Data on films with (001) faces that contain fluorine: surface energy and net spin moment per atom

Calculations with PBEsol in Quantum ESPRESSO provided the surface energy and net spin moment per atom for the 6 films with (001) faces that contain fluorine in the following table.

| crystal | crystal structure | film | surface energy (J/m²) | net moment per atom (μB) |
|---|---|---|---|---|
| K2MnF4(001) | I4/mmm | 6.6 Å | 0.2 | 0.714 |
| MnF2(001) | rutile | 9.9 Å | 0.6 | 1.667 |
| VF2(001) | rutile | 4.9 Å | 1.1 | 1.000 |
| CrF2(001) | P2_1/c | 11.8 Å | 0.9 | 1.333 |
| CoF2(001) | rutile | 8.0 Å | 0.8 | 1.000 |
| FeF2(001) | rutile | 4.2 Å | 0.6 | 1.333 |

No clear connection between net spin moment per atom and surface energy appears in these data. For net spin moment per atom, the extremes are MnF2(001) with 1.667 μB and K2MnF4(001) with 0.714 μB.